This table holds calculated values of the electron affinity and band gap for 16 films that contain carbon, obtained with PBE in GPAW.

| crystal | crystal structure | film | electron affinity (eV) | band gap (eV) |
|---|---|---|---|---|
| Li2CO3(001) | C2/c | 5.8 Å | 0.453 | 5.28 |
| SiC(11-20) | wurtzite | 4.6 Å, H-capped | 1.798 | 3.69 |
| Y3C2I(11-20) | P-3m1 | 7.5 Å | 2.387 | 0.50 |
| HfC(110) | zinc blende | 3.6 Å | 3.151 | 0.60 |
| TiSiC2(11-20) | P6_3mc | 6.5 Å | 3.559 | 0.83 |
| ZrSiC2(10-10) | P6_3mc | 8.8 Å | 3.720 | 0.47 |
| SnGeSiC(11-20) | R3m | 3.8 Å | 4.018 | 0.83 |
| In2CS(11-20) | R3m | 5.8 Å | 4.372 | 0.39 |
| Si5Ge2C(100) | I-4 | 13.2 Å | 4.419 | 0.43 |
| Si6GeC(11-20) | P3m1 | 7.4 Å | 4.428 | 0.53 |
| Si3Ge4C(11-20) | P3m1 | 7.6 Å | 4.448 | 0.31 |
| Si3C(11-20) | P3m1 | 6.8 Å | 4.501 | 0.19 |
| SiSnC2(11-20) | P3m1 | 8.4 Å | 4.518 | 0.30 |
| MgC2(001) | I4/mmm | 14.1 Å | 4.533 | 2.23 |
| Si2GeC(010) | Cm | 6.9 Å | 4.627 | 0.33 |
| Si3GeC2(100) | Imm2 | 6.5 Å | 4.706 | 0.37 |

On the whole, the band gap falls as the electron affinity rises, with some exceptions. MgC2(001) and ZrSiC2(10-10) go against this tendency: MgC2(001) has the larger electron affinity (4.533 eV against 3.720 eV), yet its band gap is larger (2.23 eV against 0.47 eV). The band gap is largest for Li2CO3(001), at 5.28 eV, and smallest for Si3C(11-20), at 0.19 eV. Although Si3C(11-20) and MgC2(001) share almost the same electron affinity (4.501 eV and 4.533 eV), their band gap is clearly different, 0.19 eV and 2.23 eV.